The table lists Young's modulus and density of states near the Fermi level for 6 crystals of space group P3m1, all calculated with PBEsol in the unnamed code. Calculations of this kind do not show whether all of these crystals can be made, and some of them exist only on paper.

| crystal | Young's modulus (GPa) | DOS within 0.2 eV of the Fermi level (states/eV per atom) |
|---|---|---|
| TaMoCO | 272.42 | 0.5 |
| ZrTiVN3 | 434.71 | 0.5 |
| TaSi2C3 | 260.92 | 0.4 |
| HfWC | 298.11 | 0.4 |
| NbWSi2C4 | 150.29 | 0.4 |
| Nb2WCN2 | 577.08 | 0.2 |

With 577.08 GPa, Nb2WCN2 has the highest Young's modulus in the table, while NbWSi2C4 has the lowest, 150.29 GPa. The Young's modulus does not follow the density of states near the Fermi level in any clear way across these crystals.